Here we have 12 crystals of space group P4/mmm that contain ruthenium. Their density and Fermi velocity were computed with PBEsol, using GPAW.

```
crystal  density (g/cm³)  mean Fermi velocity (×10⁵ m/s)
NiPt2Ru             16.9                             3.0
TiInRu2             10.0                             3.1
TaCo2Ru             13.2                             3.2
Nb2FeRu              9.6                             3.3
Pt3Ru               19.5                             3.6
MgRu                 6.9                             3.7
CuRu                10.8                             3.7
AgRu                11.6                             3.7
NiRuGe2              9.7                             4.3
TiRu2Mo             10.1                             4.4
TaAlRu2             11.8                             4.8
RuMo                11.4                             6.2
```

The density runs from 6.9 g/cm³ for MgRu up to 19.5 g/cm³ for Pt3Ru. There is no obvious pattern linking the Fermi velocity to the density in these results.